**Point defects in crystals that contain silicon: maximum gap near the Fermi level and maximum atomic spin moment**

Using SIESTA with AM05, we calculated the maximum gap near the Fermi level and maximum atomic spin moment of 9 point defects in crystals that contain silicon. The results are tabulated here. Crystal structures were relaxed beforehand with r2SCAN.

```
crystal     crystal structure                                      defect  max. gap near the Fermi level (eV)  max. spin moment of an atom (μB)
Si2N2O                 Cmc2_1                Si vacancy, cell of 29 atoms                                 4.7                              0.87
Hf2SiGeO8                 I-4                  In-doped, cell of 24 atoms                                 3.9                              0.09
LuScSi2O7                  C2           Lu interstitial, cell of 34 atoms                                 3.6                              0.23
YTaSi2O8                  I-4  Si vacancy (site 1 of 2), cell of 23 atoms                                 2.7                              0.67
Si5GeN8                   I-4  Si vacancy (site 2 of 2), cell of 27 atoms                                 2.6                              0.62
SiGeO4                   Cmmm                  Ta-doped, cell of 24 atoms                                 2.5                              0.63
Mg3In2SiO8                 Cm  In vacancy (site 1 of 2), cell of 27 atoms                                 2.3                              0.63
MgZnSiO4                   Cm                  Ga-doped, cell of 28 atoms                                 2.2                              0.57
SiC                  wurtzite                   H-doped, cell of 48 atoms                                 1.5                              0.42
```

Maximum gaps near the Fermi level range from 1.5 eV for H-doped SiC to 4.7 eV for the Si vacancy in Si2N2O. No clear relation between maximum atomic spin moment and maximum gap near the Fermi level is apparent in this table.